The table lists density and volume per atom for 8 crystals that contain strontium, calculated with PET-OMat-S in UPET. Mean atomic masses are taken from the formulas, not from the calculations.

```
crystal             density (g/cm³)  volume per atom (Å³)  mean atomic mass (u)
SrCaCu2O4 (P4/mmm)            5.180                12.774                 39.85
SrCaNi8Sn4 (I422)             7.489                16.980                 76.58
SrCrFeAsO6 (R3)               4.870                12.494                 36.64
Sr2NiWO6 (Fm-3m)              6.654                12.822                 51.38
SrMg2BiSb (P3m1)              4.883                31.759                 93.39
SrCaZrTiO6 (P4/n)             4.695                12.830                 36.28
SrCaNbFeO6 (F-43m)            5.022                12.315                 37.24
SrMg2As2 (P-3m1)              3.719                25.546                 57.21
```

Volume per atom: maximum 31.759 Å³ (SrMg2BiSb), minimum 12.315 Å³ (SrCaNbFeO6). In most cases, the higher the mean atomic mass, the larger the volume per atom. SrCaCu2O4 and SrCaZrTiO6 depart from this. The mean atomic mass of SrCaCu2O4 is higher (39.85 u against 36.28 u), but its volume per atom is smaller (12.774 Å³ against 12.830 Å³).